## Crystals that contain gallium and their calculated effective electron mass and minimum direct gap

In a series of SIESTA 5.4.2 calculations with revPBE, the effective electron mass and minimum direct gap were determined for 8 crystals that contain gallium, and the table summarizes the outcome. The crystal structures were taken from an earlier relaxation with PBE. The mean atomic mass is included for comparison. It follows from the formula and is not an outcome of the calculations.

```
crystal              mean atomic mass (u)  electron mass (mₑ)  minimum direct gap (eV)
Zn2Ga2O5 (P6_3/mmc)                 38.91               0.196                    1.249
Ba2TaGaO6 (P4/mmm)                  62.13               0.434                    1.779
ScAlGa2N4 (Pm)                      33.43               0.270                    2.732
AlGaInN3 (Cm)                       42.26               0.160                    1.301
Sc2GaIn2N5 (R3m)                    45.93               0.187                    1.665
Ga3In2AsP4 (Imm2)                   63.76               0.068                    0.886
ScAlGa2O6 (R3)                      30.74               0.369                    3.950
Zn2Al3GaO8 (Cm)                     29.24               0.303                    2.408
```

As a rule, though not without exceptions, the crystals with a larger minimum direct gap are also those with a larger effective electron mass. One pair that departs from this trend is ScAlGa2N4 and Ba2TaGaO6. Although the minimum direct gap of ScAlGa2N4 is larger (2.732 eV compared with 1.779 eV), its effective electron mass of 0.270 mₑ is smaller than the 0.434 mₑ found for Ba2TaGaO6.